### Calculated defect formation energy and maximum shift of a host atom for point defects in crystals that contain nitrogen

Below are 11 point defects in crystals that contain nitrogen with their defect formation energy and maximum shift of a host atom. All values were calculated in MACE at the MACE-MPA-0 level.

```
crystal     crystal structure                                                                    defect  defect formation energy (eV)  max. shift of a host atom (Å)
Fe3N                   P6_322                                          N interstitial, cell of 25 atoms                         0.295                          0.069
TaMoN2                   P3m1                                          H interstitial, cell of 33 atoms                         1.193                          0.100
TiNbN2                  P-6m2                                               N vacancy, cell of 35 atoms                         2.187                          0.145
Al3Ga2InN6                 Cm                         In-on-Ga antisite (site 2 of 2), cell of 36 atoms                         1.297                          0.160
Sc2GaInN4                P3m1                                       Ga-on-In antisite, cell of 32 atoms                        -1.094                          0.169
Ga4InN5                   R3m                         In-on-Ga antisite (site 3 of 4), cell of 30 atoms                         1.270                          0.192
ScInN2                   Pmm2                                Sc vacancy (site 1 of 3), cell of 23 atoms                         6.818                          0.193
Si5Ge7N16                  P1                               N vacancy (site 15 of 16), cell of 27 atoms                         2.891                          0.242
Si2GeN4                    Pm                                 N vacancy (site 4 of 8), cell of 27 atoms                         3.808                          0.301
Mg2SiSnN4                 I-4                                         Mg interstitial, cell of 33 atoms                         2.574                          0.415
Sc2InN3                 P-3m1  N interstitial, +3% biaxial strain in the (0001) plane, cell of 25 atoms                         2.706                          0.641
```

- The highest defect formation energy in the table is that of the Sc vacancy in ScInN2 (6.818 eV), the lowest that of the Ga-on-In antisite in Sc2GaInN4 (-1.094 eV).
- On the whole, crystals with a higher defect formation energy also have a larger maximum shift of a host atom, though not without exception.
- The trend fails for the Sc vacancy in ScInN2 and the Mg interstitial in Mg2SiSnN4. Although the defect formation energy of the Sc vacancy in ScInN2 is higher (6.818 eV, against 2.574 eV), its maximum shift of a host atom is smaller, at 0.193 Å against 0.415 Å.

Neutral defects only, with energies taken relative to the pure elements as the source and sink of atoms.